Listed here are 6 crystals that contain zinc with their Young's modulus and formation energy. All values were calculated with PBEsol in VASP.

| crystal | Young's modulus (GPa) | formation energy (eV/atom) |
|---|---|---|
| Mg3ZnO4 (Cmmm) | 264 | −2.47 |
| Zn3CdO4 (Pmm2) | 89 | −1.35 |
| BaZnC2O6 (R-3m) | 75 | −1.90 |
| Zn4TeSe3 (Pmm2) | 71 | −0.58 |
| Na4Mg3ZnAs4 (I-42m) | 55 | −0.57 |
| ZnAlAu (half-Heusler) | 49 | −0.29 |

For formation energy, the extremes are ZnAlAu with −0.29 eV/atom and Mg3ZnO4 with −2.47 eV/atom. In general, a higher formation energy goes with a lower Young's modulus in this table, though not in every case. This does not hold for Zn3CdO4 and BaZnC2O6. The formation energy of Zn3CdO4 is higher (−1.35 eV/atom against −1.90 eV/atom), while its Young's modulus is higher (89 GPa against 75 GPa). Split by whether they contain oxygen, the crystals give mean values of formation energy of −1.91 eV/atom for the 3 that do and −0.48 eV/atom for those that do not.